For 6 films that contain silicon we calculated the minimum direct gap and electron affinity with BLYP, using VASP 6.6.1, and the results are collected in the following table. Before these calculations, the structures were relaxed with a different method, PBE.

| crystal | crystal structure | film | minimum direct gap (eV) | electron affinity (eV) |
|---|---|---|---|---|
| Si2C(100) | Imm2 | 9.7 Å | 0.805 | 4.53 |
| Si2Ge(001) | C2/c | 9.7 Å, H-capped | 0.991 | 3.44 |
| SiGe5(11-20) | P3m1 | 8.1 Å, H-capped | 1.327 | 3.34 |
| SiGe(010) | Cm | 6.0 Å, H-capped | 1.570 | 3.02 |
| SiO2(100) | P4_12_12 | 7.6 Å | 5.710 | 2.23 |
| SiC(10-10) | P6_3mc | 5.4 Å, H-capped | 3.417 | 1.53 |

The largest minimum direct gap belongs to SiO2(100) (5.710 eV). The smallest minimum direct gap belongs to Si2C(100) (0.805 eV). The electron affinity and the minimum direct gap mostly move in opposite directions here. SiO2(100) and SiC(10-10) go against this. Although SiO2(100) has the larger electron affinity of the two, 2.23 eV against 1.53 eV, its minimum direct gap is larger, 5.710 eV against 3.417 eV. The 3 crystals that contain germanium have a mean minimum direct gap of 1.296 eV, the others one of 3.311 eV.